## Crystals of two elements and their calculated mean nearest-neighbour distance, density and density of states near the Fermi level

The table below lists the mean nearest-neighbour distance, density and density of states near the Fermi level of 12 crystals of two elements, all calculated with r2SCAN in VASP.

| crystal | structure | mean nearest-neighbour distance (Å) | density (g/cm³) | DOS within 0.2 eV of the Fermi level (states/eV per atom) |
|---|---|---|---|---|
| Ag2P | P6/mmm | 2.73 | 7.8 | 0.36 |
| In3Cu | P6_3/mmc | 2.82 | 7.4 | 0.38 |
| WN | NiAs type | 2.18 | 16.4 | 0.39 |
| LaO2 | I4/mmm | 2.14 | 7.0 | 0.40 |
| CaPt5 | P6/mmm | 2.75 | 15.5 | 0.55 |
| AsTe | NiAs type | 2.97 | 6.5 | 0.55 |
| TeS3 | Im-3m | 2.75 | 4.5 | 0.57 |
| Al2W | Cmmm | 2.64 | 8.8 | 0.58 |
| Tl4Pt | Im-3m | 2.87 | 11.5 | 0.64 |
| Cu3S2 | P4mm | 2.29 | 5.6 | 0.64 |
| LaMg2 | cubic Laves | 3.28 | 3.7 | 0.78 |
| TiMo4 | R-3m | 2.67 | 8.9 | 0.80 |

The density of states near the Fermi level and the density do not appear to be related in any clear way here.